For this exercise I calculated the change in volume per atom, distance to the site's neighbours and gap between filled and empty levels of 13 point defects in crystals that contain sodium with r2SCAN, running VASP, and collected the results in the table below.

| crystal | crystal structure | defect | change in volume (%) | mean distance to neighbours (Å) | gap between filled and empty levels (eV) |
|---|---|---|---|---|---|
| Na2PdC2 | P-3m1 | P-doped, cell of 30 atoms | 3.781 | 1.5901 | 0.0 |
| K2NaGaAs2 | C2/c | Hg-doped, cell of 24 atoms | 1.671 | 2.7460 | 0.0 |
| BaNaHfNbO6 | F-43m | Ta-doped, cell of 40 atoms | 0.043 | 1.9938 | 3.0 |
| Na5BrCl4 | R-3m | Li-doped, cell of 30 atoms | -1.464 | 2.7484 | 5.1 |
| Na4HgP2 | R-3m | Se-doped, cell of 28 atoms | -0.178 | 2.5577 | 0.0 |
| KNaAl2Ge2 | P4mm | 6.25% Si | -0.198 | 2.5538 | 0.0 |
| NaSnN | P6_3mc | In-doped, cell of 24 atoms | 0.829 | 2.1900 | 0.7 |
| NaHO | P2_1/m | Mg-doped, cell of 24 atoms | 24.725 | 2.4328 | 0.0 |
| Na3AsSe3 | R3c | Sn-doped, cell of 28 atoms | 0.863 | 2.5777 | 0.4 |
| NaSnSb | P6_3mc | Se-doped, cell of 24 atoms | -1.032 | 3.1010 | 0.0 |
| Na4FeO4 | P-1 | 12.5% Mg | -2.017 | 2.0815 | 0.4 |
| Na2MoO4 | spinel | V-doped, cell of 28 atoms | -0.818 | 1.7198 | 0.1 |
| NaScSe2O6 | Pnma | Y-doped, cell of 40 atoms | 2.680 | 2.2417 | 4.3 |

Sorting the table by gap between filled and empty levels does not bring the change in volume per atom values into any recognizable order. The change in volume per atom ranges from -2.017 % for Na4FeO4 with 12.5% Mg up to 24.725 % for Mg-doped NaHO.